Using VASP 6.6.1 with PBE, the densities were calculated for 8 crystals of space group Cmmm, and the table below gives the values. Derived from the formula alone, the mean atomic mass is not a calculated result.

| crystal | density (g/cm³) | mean atomic mass (u) |
|---|---|---|
| K4InAgH8 | 2.216 | 28 |
| Ba2Cl2O | 4.117 | 72 |
| TaVO5 | 4.212 | 45 |
| HfSnS4 | 5.035 | 71 |
| Mg3HgO4 | 6.304 | 42 |
| GaIn7 | 6.857 | 109 |
| TiTaC | 9.773 | 80 |
| Ta3NbC4 | 12.628 | 85 |

Where the density is higher, the mean atomic mass is mostly higher too. Compared with Ba2Cl2O, Mg3HgO4 has the higher density (6.304 g/cm³ against 4.117 g/cm³). Even so, its mean atomic mass is lower: 42 u against 72 u. Density equals mean atomic mass over volume per atom. For Ba2Cl2O, the volume per atom is 29.164 Å³, compared with 11.112 Å³ for Mg3HgO4, and this outweighs the heavier atoms, so Ba2Cl2O is less dense. The density spans from 2.216 g/cm³ for K4InAgH8 up to 12.628 g/cm³ for Ta3NbC4.